Longitudinal speed of sound, elastic constant C12, elastic constant C11 and formation energy for a set of crystals that contain cadmium

The table below lists the longitudinal speed of sound, elastic constant C12, elastic constant C11 and formation energy of 15 crystals that contain cadmium. All values were calculated with PBEsol in VASP 6.6.1.

| crystal | longitudinal speed of sound (km/s) | C12 (GPa) | C11 (GPa) | formation energy (eV/atom) |
|---|---|---|---|---|
| ZrCdO3 (R-3) | 5.76 | 157.0 | 268 | -2.528 |
| CdSiP2 (I-42d) | 5.84 | 61.0 | 124 | -0.203 |
| Cd2SeO (P-4m2) | 3.73 | 75.4 | 108 | -0.735 |
| CdZnS2 (R3m) | 4.67 | 49.0 | 103 | -0.686 |
| Lu2CdS4 (spinel) | 4.22 | 62.6 | 95 | -1.697 |
| CdAuSn2 (P-3m1) | 3.06 | 58.3 | 86 | -0.113 |
| Zn2Cd2TeS3 (R3m) | 4.08 | 43.3 | 86 | -0.554 |
| CdPbTeSe (R3m) | 3.27 | 40.5 | 84 | -0.394 |
| Cd6TeS5 (P31m) | 3.95 | 48.5 | 80 | -0.567 |
| CdSiSb2 (I-42d) | 3.96 | 39.6 | 75 | 0.091 |
| CdSe (wurtzite) | 3.57 | 44.8 | 73 | -0.558 |
| Li2CdSiS4 (I-42m) | 4.92 | 46.3 | 69 | -0.986 |
| InCd2AgSe4 (I-42m) | 3.57 | 47.5 | 64 | -0.464 |
| Mg2Cd2HgTe5 (R3m) | 3.23 | 31.2 | 61 | -0.505 |
| Cs2Cd2I3Br3 (R-3m) | 2.88 | 17.7 | 41 | -1.233 |

- In most cases, a higher elastic constant C12 goes together with a higher elastic constant C11.
- The trend does not hold for InCd2AgSe4 and CdPbTeSe. Although InCd2AgSe4 has the higher elastic constant C12 of the two (47.5 GPa against 40.5 GPa), its elastic constant C11 is lower than that of CdPbTeSe (64 GPa against 84 GPa).
- Cd6TeS5 and Zn2Cd2TeS3 are likewise an exception, since Cd6TeS5 has the higher elastic constant C12, 48.5 GPa compared with 43.3 GPa, but an elastic constant C11 that is lower: 80 GPa compared with 86 GPa.
- The elastic constant C11 is highest for ZrCdO3 (268 GPa) and lowest for Cs2Cd2I3Br3 (41 GPa).